### Table of work function and density of states near the Fermi level for films that contain cobalt

For 14 films that contain cobalt, the work function and density of states near the Fermi level were calculated with PBEsol, using SIESTA. The results are given in the table below. All calculations use crystal structures that had previously been relaxed with PBE.

| crystal | crystal structure | film | work function (eV) | DOS within 0.2 eV of the Fermi level (states/eV per atom) |
|---|---|---|---|---|
| CoNi2Si6(100) | I4/mmm | 3.8 Å | 4.4 | 0.4 |
| CoSi2(111) | fluorite | 12.4 Å | 5.0 | 0.5 |
| AlCo2Bi(001) | P2_1 | 5.0 Å | 3.9 | 2.0 |
| BeCo(110) | CsCl type | 11.0 Å | 4.9 | 1.0 |
| Al6In4Co5Ni5(110) | – | 10 Å, In at the surface | 4.0 | 0.5 |
| CoCu(11-20) | WC type | 6.2 Å | 4.2 | 1.2 |
| Fe2Co(001) | – | 12 Å, Fe at the surface | 4.6 | 0.8 |
| CoNiPt(001) | – | 13 Å, Pt at the surface | 5.0 | 1.3 |
| MnFeCo2(010) | Immm | 8.1 Å | 4.6 | 1.0 |
| Fe3Co2Ni(110) | P4/mmm | 6.1 Å | 4.8 | 0.8 |
| AlCo2Cu2(001) | I4/mmm | 21.9 Å | 4.4 | 1.1 |
| Al2CoNi(110) | P4/mmm | 6.1 Å | 4.7 | 0.6 |
| MnCoGe(11-20) | P6_3/mmc | 6.1 Å | 4.6 | 0.9 |
| CoCuSi4(11-20) | R-3m | 3.9 Å | 4.5 | 0.4 |

There is no clear tendency linking the density of states near the Fermi level to the work function here. The 3 crystals that contain silicon have a mean density of states near the Fermi level of 0.4 states/eV per atom, while the others have a mean of 1.0 states/eV per atom.